The Poisson's ratio, volume per atom and shear modulus shown below for 9 crystals of four elements were calculated with MACE-MPA-0, with every run done in MACE 0.3.16.

```
crystal      structure  Poisson's ratio  volume per atom (Å³)  shear modulus (GPa)
HfTiTa2Si8          Cm           0.2350                14.905               108.08
Mg2TaSb3O12       Cmm2           0.2603                11.649                92.63
CaHfTa2O8           P2           0.3305                12.736                55.23
Li3GaIn2O6        C2/m           0.2715                10.648                50.60
Mg6ZnCdS8          P-1           0.2617                18.049                40.13
SrCo2AsP        P4/mmm           0.3216                17.474                35.97
PdPt3Bi3Sb5         P1           0.3265                24.707                34.35
Cd6TeSe4S           Cm           0.3465                30.588                13.57
Ti2SiGeO8           C2           0.2533                20.043                10.17
```

The volume per atom ranges from 10.648 Å³ for Li3GaIn2O6 to 30.588 Å³ for Cd6TeSe4S. In this set, a larger volume per atom generally comes with a lower shear modulus, although the relation is not strict. Compare HfTiTa2Si8 and Li3GaIn2O6. The volume per atom of HfTiTa2Si8 (14.905 Å³) is larger than that of Li3GaIn2O6 (10.648 Å³), but the shear modulus of HfTiTa2Si8 (108.08 GPa) is higher than that of Li3GaIn2O6 (50.60 GPa).